Maximum gap near the Fermi level, distance to the site's neighbours and change in volume per atom of sulfur-doped crystals

Calculations with r2SCAN+D3(BJ)-ATM in the unnamed code gave the maximum gap near the Fermi level, distance to the site's neighbours and change in volume per atom of the 20 sulfur-doped crystals listed here.

```
crystal,crystal structure,defect,max. gap near the Fermi level (eV),mean distance to neighbours (Å),change in volume (%)
ZrSiO4,I4_1/a,"S-doped, cell of 24 atoms",3.353,2.1587,5.04
Ba2LaTaO6,R-3,"S-doped, cell of 30 atoms",3.279,2.5457,3.31
NbAlO4,C2/m,"S-doped, cell of 48 atoms",3.161,2.1955,2.46
LaClO,P4/nmm,"S-doped, cell of 48 atoms",3.142,3.4699,0.18
BiVO4,I4_1/amd,"S-doped, cell of 36 atoms",2.588,2.1038,3.77
Ca2Ta2O7,Fd-3m,"S-doped, cell of 44 atoms",2.213,2.3329,2.66
Ta2O5,Cmmm,"S-doped, cell of 42 atoms",2.096,2.3953,0.08
Sr3Al2O6,I4/mmm,"S-doped, cell of 44 atoms",2.016,2.2091,3.74
ZnGeO3,R3c,"S-doped, cell of 40 atoms",1.816,2.1848,3.62
Al4GaInAs2P4,C2,"S-doped, cell of 36 atoms",1.770,2.4846,-0.72
KNbO3,P4mm,"S-doped, cell of 40 atoms",1.321,2.3303,3.32
ZnCdSe2,P3m1,"S-doped, cell of 36 atoms",1.259,2.4376,-0.76
Sc3GaN4,R-3m,"S-doped, cell of 32 atoms",0.827,2.3799,3.39
Bi2Se3,R-3m,"S-doped, cell of 35 atoms",0.670,3.0238,-0.50
InSiTe3,P-31m,"S-doped, cell of 30 atoms",0.666,2.1364,-1.43
Sb2TeSe2,R3m,"S-doped, cell of 35 atoms",0.562,2.9503,-0.50
ZnCu2SiTe4,I-42m,"S-doped, cell of 32 atoms",0.514,2.3133,-2.29
Ga4GeSb2Se,I-42m,"S-doped, cell of 40 atoms",0.357,2.4867,-0.75
Sb2Te2Se,R-3m,"S-doped, cell of 35 atoms",0.297,2.6715,-1.04
GaSb,zinc blende,"S-doped, cell of 32 atoms",0.243,2.5133,-0.78
```

S-doped ZrSiO4 had the largest maximum gap near the Fermi level in the table (3.353 eV), and S-doped GaSb had the smallest maximum gap near the Fermi level (0.243 eV). As a tendency, the maximum gap near the Fermi level was larger for crystals with a larger change in volume per atom. S-doped Sc3GaN4 and S-doped Ta2O5 did not follow this tendency. S-doped Sc3GaN4 had the larger change in volume per atom of the two (3.39 % against 0.08 %), but its maximum gap near the Fermi level of 0.827 eV was smaller than the 2.096 eV of S-doped Ta2O5.